We ran PBEsol calculations in GPAW on 7 crystals that contain tantalum and collected their mean nearest-neighbour distance and formation energy in the table below. Unlike the other columns, the mean atomic mass is simply worked out from the formula.

| crystal | mean nearest-neighbour distance (Å) | mean atomic mass (u) | formation energy (eV/atom) |
|---|---|---|---|
| TaSiC2 (Pmm2) | 1.8144 | 58.3 | 0.441 |
| CaTaNb2O6 (Amm2) | 2.0157 | 50.3 | −2.378 |
| TaVN2 (P-6) | 2.0316 | 65.0 | −1.173 |
| TaNbBi2O8 (Pm) | 2.0398 | 68.3 | −2.047 |
| Ta2NbN3 (P6_3/mmc) | 2.2132 | 82.8 | −1.157 |
| Mg4Ta2Se9 (P-3c1) | 2.5625 | 78.0 | −0.884 |
| ZrTa7Si8 (Pmmm) | 2.5860 | 98.9 | −0.337 |

No crystal in the table has a mean nearest-neighbour distance above that of ZrTa7Si8 (2.5860 Å) or below that of TaSiC2 (1.8144 Å). Crystals with a larger mean nearest-neighbour distance tend to have a higher mean atomic mass as well, though this is a tendency and not a strict rule.

For CaTaNb2O6 and TaSiC2 the rule breaks down. The mean nearest-neighbour distance is 2.0157 Å for CaTaNb2O6 and 1.8144 Å for TaSiC2, while the mean atomic mass is 50.3 u for CaTaNb2O6 and 58.3 u for TaSiC2, so the mean atomic mass of CaTaNb2O6 is lower. Although Mg4Ta2Se9 and ZrTa7Si8 are close in mean nearest-neighbour distance (2.5625 Å and 2.5860 Å), they are well apart in mean atomic mass (78.0 u and 98.9 u).